Crystals of three elements, with densities of states near the Fermi level

Calculated densities of states near the Fermi level are tabulated for 12 crystals of three elements. Calculations were done with PW91 in FLEUR MaX-R8.1. The geometries used here come from an earlier relaxation with PBEsol. Mean atomic masses are taken from the formulas, not from the calculations.

| crystal | structure | DOS within 0.2 eV of the Fermi level (states/eV per atom) | mean atomic mass (u) |
|---|---|---|---|
| LaTiAl4 | P6/mmm | 0.6 | 49.12 |
| Ru6WMo | P-6m2 | 1.0 | 110.78 |
| SrCuO2 | Cmcm | 0.2 | 45.79 |
| YRu3Si2 | P6/mmm | 0.9 | 74.71 |
| TiVSi4 | F222 | 0.3 | 35.19 |
| NiRuSi4 | R-3m | 0.3 | 45.35 |
| Nd2NiSi3 | P-6m2 | 5.0 | 71.90 |
| TaNbCo6 | P4/mmm | 0.9 | 78.43 |
| SrFe2P2 | I4/mmm | 0.5 | 52.25 |
| RuPbO3 | cubic perovskite | 0.5 | 71.25 |
| NbCo6Mo | P-6m2 | 1.0 | 67.81 |
| CsCuI3 | P6_3/mmc | 0.7 | 115.43 |

A tendency is seen: as the density of states near the Fermi level rises, the mean atomic mass mostly rises with it. Compare Nd2NiSi3 (density of states near the Fermi level 5.0 states/eV per atom, mean atomic mass 71.90 u) with CsCuI3 (density of states near the Fermi level 0.7 states/eV per atom, mean atomic mass 115.43 u). Nd2NiSi3 has the higher density of states near the Fermi level, yet the lower mean atomic mass. A further exception is found for NbCo6Mo and YRu3Si2: NbCo6Mo has the higher density of states near the Fermi level (1.0 states/eV per atom against 0.9 states/eV per atom), yet its mean atomic mass is lower than that of YRu3Si2 (67.81 u against 74.71 u). The highest density of states near the Fermi level is found for Nd2NiSi3 (5.0 states/eV per atom), the lowest for SrCuO2 (0.2 states/eV per atom).